# Elastic constant C13 and Debye temperature computed for crystals that contain carbon

Listed below are the elastic constant C13 and Debye temperature of 9 crystals that contain carbon. All values were calculated with PET-OMAD-S using UPET.

| crystal | C13 (GPa) | elastic Debye temperature (K) |
|---|---|---|
| Nb2VC3 (P-3m1) | 204.3 | 703.0 |
| SrAl2C2 (P-3m1) | 50.9 | 672.3 |
| ZrNbCN (P4/mmm) | 106.5 | 651.0 |
| ScTaC2 (R-3m) | 121.5 | 630.1 |
| ZrMoCN (P4/mmm) | 95.5 | 616.3 |
| TaNb5C6 (P-6m2) | 157.9 | 535.2 |
| Ta3NbC4 (I4/mmm) | 131.2 | 506.9 |
| LiGaC (P6_3/mmc) | -2.3 | 483.9 |
| Nb3CN (R3m) | 177.8 | 441.3 |

A Debye temperature of 703.0 K is calculated for Nb2VC3, the highest value in the table. The lowest, 441.3 K, belongs to Nb3CN. The Debye temperature and the elastic constant C13 do not appear to be related in any clear way here.